## Calculated longitudinal speed of sound and Drude plasma energy for crystals that contain niobium

All 8 crystals that contain niobium in the table were calculated in the unnamed code with PBEsol, and the longitudinal speed of sound and Drude plasma energy given are the resulting values.

<table>
<tr><th>crystal</th><th>longitudinal speed of sound (km/s)</th><th>Drude plasma energy (eV)</th></tr>
<tr><td>HfNbCN (P4/mmm)</td><td>7.1</td><td>7.445</td></tr>
<tr><td>NbMo2 (P4/mmm)</td><td>6.2</td><td>7.734</td></tr>
<tr><td>TaNbC (P3m1)</td><td>6.0</td><td>3.000</td></tr>
<tr><td>Ta2NbMo3 (P4/mmm)</td><td>5.4</td><td>7.928</td></tr>
<tr><td>NbIr (P4/mmm)</td><td>5.4</td><td>7.934</td></tr>
<tr><td>ZrNbMo2 (Heusler)</td><td>5.3</td><td>8.216</td></tr>
<tr><td>NbW4 (R-3m)</td><td>5.3</td><td>7.236</td></tr>
<tr><td>Nb2W3 (R-3m)</td><td>5.2</td><td>6.986</td></tr>
</table>

Knowing the longitudinal speed of sound of a crystal in this table tells one little about its Drude plasma energy. The longitudinal speed of sound ranges from 5.2 km/s for Nb2W3 up to 7.1 km/s for HfNbCN.